The table below lists the band gaps of 9 crystals of space group P3m1, as calculated with B3LYP in VASP. These calculations start from structures that had already been relaxed with PBEsol. Unlike the other quantities, the mean atomic mass is not calculated but derived from the chemical formula.

```
crystal     mean atomic mass (u)  band gap (eV)
CdHg2Te2Se                   141            0.5
ScGaIn2Sb4                   104            0.8
AlGaInSb3                     96            0.9
SiGe3                         61            1.2
AlGaInAs3                     73            1.3
YAlInN3                       45            3.2
AlGa2N3                       35            4.1
Sc2AlGaN4                     30            4.5
Li2BrCl                       32            6.8
```

The band gap ranges from 0.5 eV for CdHg2Te2Se to 6.8 eV for Li2BrCl. Crystals with a larger band gap tend, on the whole, to have a lower mean atomic mass.

AlGaInAs3 departs from this tendency. Its band gap is larger than that of SiGe3 (1.3 eV against 1.2 eV), yet its mean atomic mass is higher (73 u against 61 u). The mean band gap is 3.9 eV among the 3 crystals that contain nitrogen and 1.9 eV among those that do not.